### Crystals of three elements: formation energy, maximum zone-centre phonon frequency without LO shift and mean nearest-neighbour distance

The table gives calculated values for 15 crystals of three elements. It shows the formation energy, maximum zone-centre phonon frequency without LO shift and mean nearest-neighbour distance. We used TPSS in VASP for all of them.

```
crystal         structure  formation energy (eV/atom)  max. phonon at Γ, no LO shift (cm⁻¹)  mean nearest-neighbour distance (Å)
SnSiO4                 Pc                      -2.149                                  1071                               1.7429
GeSnO4               Cmmm                      -1.707                                   780                               1.9487
ZrGeO4              P-4m2                      -2.352                                   699                               1.9695
ScAlN2               R-3m                      -1.601                                   679                               2.1239
YAlN2                R-3m                      -1.350                                   619                               2.2145
HfTeF2             P4/mmm                      -2.469                                   432                               2.2430
YGaN2                R-3m                      -0.859                                   578                               2.2671
Al2SbAs               R3m                      -0.268                                   351                               2.5316
Al2SbAs             P-4m2                      -0.275                                   354                               2.5492
TaFeSb       half-Heusler                      -0.250                                   279                               2.5606
KPbF3    cubic perovskite                      -2.425                                   192                               2.6125
In3SbP2             I-4m2                      -0.111                                   292                               2.6423
Ge3SeS2            I4/mmm                      -0.239                                   187                               2.6930
Ca3TeC              Pm-3m                      -0.664                                   347                               2.7237
MgAgSn       half-Heusler                      -0.141                                   193                               2.8148
```

Of all the crystals, SnSiO4 has the highest maximum zone-centre phonon frequency without LO shift (1071 cm⁻¹). Ge3SeS2 has the lowest maximum zone-centre phonon frequency without LO shift (187 cm⁻¹). Crystals with a larger mean nearest-neighbour distance mostly have a lower maximum zone-centre phonon frequency without LO shift. This is a trend, not a strict rule.

Compare Ca3TeC with KPbF3. The mean nearest-neighbour distance is larger for Ca3TeC (2.7237 Å) than for KPbF3 (2.6125 Å). But the maximum zone-centre phonon frequency without LO shift of Ca3TeC (347 cm⁻¹) is higher than that of KPbF3 (192 cm⁻¹). We split the table into two groups. The 3 crystals that contain oxygen have a mean maximum zone-centre phonon frequency without LO shift of 850 cm⁻¹. The others average 375 cm⁻¹.